Germanium vacancies in crystals that contain germanium: maximum shift of a host atom and outward shift of the neighbours

For this table I ran tblite with GFN1-xTB on 13 germanium vacancies in crystals that contain germanium and took their maximum shift of a host atom and outward shift of the neighbours from the output.

| crystal | crystal structure | defect | max. shift of a host atom (Å) | mean outward shift of neighbours (Å) |
|---|---|---|---|---|
| SiGeSn2 | P3m1 | Ge vacancy (next to 3 Si and 1 Sn), cell of 31 atoms | 1.742 | -0.480 |
| GeC3 | P-4m2 | Ge vacancy, cell of 31 atoms | 0.533 | -0.285 |
| Ge4SnC3 | P3m1 | Ge vacancy (site 4 of 4), cell of 31 atoms | 0.339 | 0.334 |
| SiGe2Sn | Pmm2 | Ge vacancy (next to 2 Ge and 2 Sn), cell of 31 atoms | 0.628 | -0.401 |
| Si2Ge3Sn | Imm2 | Ge vacancy (next to 2 Ge and 2 Sn), cell of 29 atoms | 0.570 | -0.322 |
| Si4Ge2SnC3 | P3m1 | Ge vacancy (4-fold site), cell of 29 atoms | 0.531 | -0.453 |
| GeSn | wurtzite | Ge vacancy, cell of 35 atoms | 0.709 | -0.707 |
| Si4Ge4SnC | Cm | Ge vacancy (site 4 of 4), cell of 29 atoms | 1.181 | -0.626 |
| Si7Ge7Sn2 | C2 | Ge vacancy (site 4 of 4), cell of 31 atoms | 1.652 | -0.505 |
| SiGe7 | P3m1 | Ge vacancy (site 4 of 7), cell of 31 atoms | 0.117 | -0.092 |
| Ge | P6_3/mmc | Ge vacancy (site 2 of 2), cell of 31 atoms | 0.118 | -0.087 |
| Si5Ge3 | Pmm2 | Ge vacancy (site 1 of 2), +1.5% biaxial strain in the (001) plane, cell of 31 atoms | 0.526 | -0.355 |
| Ge2Sn3 | R3m | Ge vacancy (site 2 of 4), cell of 29 atoms | 0.719 | -0.705 |

The maximum shift of a host atom ranges from 0.117 Å for the Ge vacancy in SiGe7 up to 1.742 Å for the Ge vacancy in SiGeSn2. Where the maximum shift of a host atom is larger, the outward shift of the neighbours is mostly smaller. I'd point out the Ge vacancy in SiGeSn2 and the Ge vacancy in GeSn as a counterexample. The Ge vacancy in SiGeSn2 has a maximum shift of a host atom of 1.742 Å and the Ge vacancy in GeSn one of 0.709 Å, while their outward shifts of the neighbours are -0.480 Å and -0.707 Å, so the outward shift of the neighbours of the Ge vacancy in SiGeSn2 is larger. For the 9 crystals that contain tin I get a mean maximum shift of a host atom of 0.897 Å, against 0.324 Å for all the others.